**Calculated electron affinity and minimum direct gap for films with (11-20) faces that contain oxygen**

This section looks at 14 films with (11-20) faces that contain oxygen. For each of them, the electron affinity and minimum direct gap were calculated with PBE, using the unnamed plane-wave code.

| crystal | crystal structure | film | electron affinity (eV) | minimum direct gap (eV) |
|---|---|---|---|---|
| KSbO3(11-20) | R-3 | 5.5 Å | 3.66 | 2.4 |
| LiTaO3(11-20) | R3c | 10.4 Å | 3.12 | 3.5 |
| AlGaO3(11-20) | R-3 | 7.4 Å | 4.77 | 2.3 |
| MgO(11-20) | wurtzite | 5.0 Å | 2.63 | 2.7 |
| MgZn2O3(11-20) | P3m1 | 6.5 Å | 3.89 | 1.8 |
| In2CO(11-20) | P3m1 | 3.7 Å | 4.77 | 0.8 |
| Li2NbBiO6(11-20) | R-3 | 10.5 Å | 6.22 | 1.0 |
| ZnHgO2(11-20) | P3m1 | 6.8 Å | 4.99 | 1.3 |
| LuGaO3(11-20) | R3c | 8.1 Å | 3.91 | 2.4 |
| MgZnCdO3(11-20) | P3m1 | 7.8 Å | 4.73 | 1.1 |
| LaGaO3(11-20) | R-3c | 5.6 Å | 2.92 | 2.9 |
| MgCd2O3(11-20) | P3m1 | 8.7 Å | 4.57 | 1.0 |
| CaTiTeO2(11-20) | P3m1 | 3.7 Å | 3.10 | 1.7 |
| AlInO3(11-20) | R3m | 11.5 Å | 4.86 | 1.5 |

Looking at the electron affinity, the two ends of the range are Li2NbBiO6(11-20) with 6.22 eV and MgO(11-20) with 2.63 eV. When the crystals are compared, those with a larger electron affinity usually show a smaller minimum direct gap, though there may be exceptions. LuGaO3(11-20) and CaTiTeO2(11-20) go against this tendency. LuGaO3(11-20) has the larger electron affinity of the two (3.91 eV against 3.10 eV), but its minimum direct gap (2.4 eV) is larger than that of CaTiTeO2(11-20) (1.7 eV). Another case that does not fit is the comparison of AlInO3(11-20) with MgCd2O3(11-20). Here AlInO3(11-20) reaches a larger electron affinity of 4.86 eV, compared with 4.57 eV for MgCd2O3(11-20), and yet its minimum direct gap of 1.5 eV is larger than the 1.0 eV of MgCd2O3(11-20). LiTaO3(11-20) and CaTiTeO2(11-20) are almost equal in electron affinity, at 3.12 eV and 3.10 eV, yet they differ clearly in minimum direct gap, which is 3.5 eV for LiTaO3(11-20) and 1.7 eV for CaTiTeO2(11-20).